### The product of resistivity and mean free path, Drude plasma energy and Young's modulus of crystals that contain silicon

For 7 crystals that contain silicon I calculated the product of resistivity and mean free path, Drude plasma energy and Young's modulus with PBEsol, running the calculations in Quantum ESPRESSO 7.5. The results are in the table that follows.

```
crystal   structure  resistivity × mean free path (×10⁻¹⁶ Ω m²)  Drude plasma energy (eV)  Young's modulus (GPa)
SrSi           Cmcm                                      34.225                      2.55                  80.50
ZrNbSi         P3m1                                      12.440                      4.44                  95.34
CaSi           Cmcm                                      24.038                      3.03                  99.43
HfMoSi         P3m1                                      13.661                      4.22                 122.46
NbMoSi         P3m1                                       8.122                      6.02                 126.71
LaRu2Si2     I4/mmm                                      15.307                      4.34                 197.23
MoSi2        I4/mmm                                      51.785                      2.41                 445.26
```

In this table I see no clear relation between the Young's modulus and the product of resistivity and mean free path. Of all the crystals here, MoSi2 has the highest Young's modulus (445.26 GPa), while SrSi has the lowest (80.50 GPa).